# Calculated volume per atom and density of crystals of space group Pmn2_1

The table below lists the volume per atom and density of 18 crystals of space group Pmn2_1, as calculated with SevenNet-0 in SevenNet. The mean atomic mass given in the table is not a result of the calculations but follows directly from the formula.

| crystal | mean atomic mass (u) | volume per atom (Å³) | density (g/cm³) |
|---|---|---|---|
| NiPdB | 59 | 11.3 | 8.64 |
| Ni4SiGe | 56 | 11.4 | 8.14 |
| ScMnNi2P2 | 47 | 12.8 | 6.05 |
| ZrSnO4 | 46 | 13.0 | 5.84 |
| TiNiSi2 | 41 | 13.0 | 5.19 |
| CdSO4 | 35 | 13.1 | 4.42 |
| NbNF | 42 | 13.3 | 5.24 |
| Ti2Co2SiGe | 52 | 13.4 | 6.49 |
| NbMoSiC | 57 | 13.4 | 7.08 |
| LiAgF2 | 38 | 13.7 | 4.64 |
| MnCoAs2 | 66 | 13.8 | 7.95 |
| Ca3MgOF6 | 25 | 13.9 | 2.97 |
| Al2NiPt | 77 | 14.0 | 9.13 |
| PdRuSiGe | 77 | 15.0 | 8.51 |
| HfTiSi2 | 71 | 16.1 | 7.29 |
| Cu2HgSnS4 | 72 | 21.9 | 5.44 |
| CdHgS2 | 94 | 26.8 | 5.85 |
| Tl2Ag2AsCl | 122 | 28.6 | 7.11 |

The density is highest for Al2NiPt, at 9.13 g/cm³, and lowest for Ca3MgOF6, at 2.97 g/cm³. The table shows a broad tendency for the mean atomic mass to follow the density: where the density is higher, the mean atomic mass is usually higher too. Ni4SiGe departs from this trend. Its density is higher than that of CdHgS2 (8.14 g/cm³ against 5.85 g/cm³), yet its mean atomic mass is lower (56 u against 94 u). It may appear surprising that CdHgS2 is less dense than Ni4SiGe while having heavier atoms. The explanation lies in the volume per atom, which is 26.8 Å³ for CdHgS2 and 11.4 Å³ for Ni4SiGe. As density is mass over volume per atom, this difference fully accounts for the result. The mean density is 4.28 g/cm³ among the 3 crystals that contain fluorine and 6.88 g/cm³ among those that do not.